## Crystals of space group P-4m2 and their calculated minimum direct gap and mean nearest-neighbour distance

We computed the minimum direct gap and mean nearest-neighbour distance of 13 crystals of space group P-4m2 with r2SCAN+D3(BJ) in VASP 6.6.1. The values are listed below. The mean atomic mass in the table is not a result of the calculations. It follows directly from the chemical formula.

| crystal | minimum direct gap (eV) | mean atomic mass (u) | mean nearest-neighbour distance (Å) |
|---|---|---|---|
| HgCdTe2 | 0.31 | 142 | 2.8251 |
| MgCdTe2 | 2.06 | 98 | 2.7902 |
| CdHgS2 | 0.64 | 94 | 2.5410 |
| Ga3AlAs4 | 1.37 | 67 | 2.4429 |
| Ga2AsP | 1.62 | 61 | 2.3835 |
| Zn2SeS | 2.24 | 60 | 2.3603 |
| AlInP2 | 2.14 | 51 | 2.4139 |
| MgAu2F12 | 1.74 | 43 | 1.9464 |
| Mg2SeS | 3.53 | 40 | 2.4753 |
| InBN2 | 1.15 | 38 | 1.7793 |
| Ga3AlN4 | 2.74 | 37 | 1.9225 |
| MgAg2F12 | 1.04 | 31 | 1.9287 |
| MgCu2F12 | 0.49 | 25 | 1.8083 |

In this table, the mean atomic mass and the minimum direct gap show no clear relation to each other. Averaged over the 3 crystals that contain cadmium, the minimum direct gap is 1.00 eV. For the others, the mean is 1.81 eV.